The following table gathers the mean nearest-neighbour distance and work function of 7 films with (001) faces. All values come from calculations with PW91, carried out in VASP.

```
crystal          crystal structure                     film  mean nearest-neighbour distance (Å)  work function (eV)
W3Si4Ge2(001)                    –  12 Å, Ge at the surface                               2.6245                4.55
AlNi(001)                    P2_13                    6.9 Å                               2.3993                4.44
CuAuSn(001)                      –  13 Å, Sn at the surface                               2.7543                4.58
WSi2(001)                        –  12 Å, Si at the surface                               2.5752                4.53
W2Mo(001)                     Fmmm                    6.7 Å                               2.6919                4.89
NbSi2(001)                  I4/mmm                   12.2 Å                               2.5887                4.26
Cu2Au2SnSb(001)                  –  13 Å, Sb at the surface                               2.7378                4.72
```

We can see a general tendency here: where the mean nearest-neighbour distance is larger, the work function is mostly larger as well. Looking closely, CuAuSn(001) and W2Mo(001) do not fit the pattern. The mean nearest-neighbour distance is 2.7543 Å for CuAuSn(001) and 2.6919 Å for W2Mo(001), while the work function is 4.58 eV for CuAuSn(001) and 4.89 eV for W2Mo(001), so the work function of CuAuSn(001) is smaller. In the table, W2Mo(001) has the largest work function and NbSi2(001) the smallest, with values of 4.89 eV and 4.26 eV respectively.